### Table of Fermi velocities for crystals of two elements

GPAW 26.7.0 was used with LDA to calculate the Fermi velocities of 12 crystals of two elements. The table gives the results. Before these calculations, the structures had been relaxed with r2SCAN. The mean atomic mass was worked out from the formula. The calculations did not produce it.

```
crystal    structure  mean Fermi velocity (×10⁵ m/s)  mean atomic mass (u)
NiTe       NiAs type                           4.976                 93.15
Ba3Ni           Cmmm                           3.023                117.67
LuBi       rock salt                           7.064                191.97
CdSe       rock salt                           4.162                 95.69
MoB2          P6/mmm                           6.373                 39.19
TaC      zinc blende                           6.667                 96.48
NiRu3           Pmm2                           3.491                 90.48
NiSi            Pmmn                           5.868                 43.39
CdO        rock salt                           2.306                 64.20
TaNb            Cmmm                           5.231                136.93
AgSn            P3m1                          10.806                113.29
TiRu       CsCl type                           6.624                 74.47
```

For AgSn, the Fermi velocity is 10.806 ×10⁵ m/s. No other crystal here reaches that. At the other end stands CdO, with 2.306 ×10⁵ m/s. The table shows no clear relation between the mean atomic mass and the Fermi velocity.